## Crystals of three elements: effective hole mass and band gap

Below are 7 crystals of three elements. Their effective hole mass and band gap were calculated with LAK. The program was VASP. The atomic positions and cells had already been relaxed with r2SCAN+rVV10.

```
crystal   structure  hole mass (mₑ)  band gap (eV)
PbBi2Te4       R-3m           0.183          0.972
GaB2N3         Fmm2           1.122          3.525
GeSb2Se4        R3m           0.748          0.312
AlB2N3         Fmm2           1.127          3.614
HfPdS4         P2/m           0.651          0.554
InB2N3         Fmm2           1.092          2.677
GeSb2S4         R3m           0.613          0.420
```

The band gap and the effective hole mass tend to rise together. There may be exceptions. Compare PbBi2Te4 with GeSb2Se4. PbBi2Te4 has a band gap of 0.972 eV, GeSb2Se4 one of 0.312 eV. Still, PbBi2Te4 has a smaller effective hole mass, with 0.183 mₑ against 0.748 mₑ.